**Minimum direct gap and formation energy of crystals of space group C2/m**

For 11 crystals of space group C2/m, the table reports minimum direct gap and formation energy as obtained from calculations with PBE. These calculations were carried out in VASP 6.6.1. The mean atomic mass is included for reference. It is obtained from the formula rather than computed.

```
crystal        minimum direct gap (eV)  mean atomic mass (u)  formation energy (eV/atom)
HfO2                             5.149                 70.16                     −3.5297
Sr2ZrHfO6                        3.886                 54.09                     −3.3597
Sr4ScNbO8                        2.381                 44.02                     −3.0158
Sr4TaAlO8                        3.199                 49.03                     −2.9789
Mg2Ti3O8                         2.614                 24.63                     −2.9526
Sr4VAlO8                         1.325                 39.74                     −2.8326
Ba2TaBiO6                        2.602                 76.06                     −2.5400
Mg5SnO6                          1.328                 28.02                     −2.2813
Zr3HfSe8                         0.316                 90.33                     −1.2748
Sc4GaInN6                        1.049                 37.37                     −1.1828
Co2PbAs2H2O10                    0.452                 37.47                     −1.1099
```

Where the minimum direct gap is larger, the formation energy is usually lower. The trend does not hold for Mg2Ti3O8 relative to Sr4ScNbO8. The minimum direct gap is larger for Mg2Ti3O8 (2.614 eV) than for Sr4ScNbO8 (2.381 eV). The formation energy of Mg2Ti3O8 (−2.9526 eV/atom) is nonetheless higher than that of Sr4ScNbO8 (−3.0158 eV/atom). Across the table, the minimum direct gap is largest for HfO2 and smallest for Zr3HfSe8. The two values are 5.149 eV and 0.316 eV.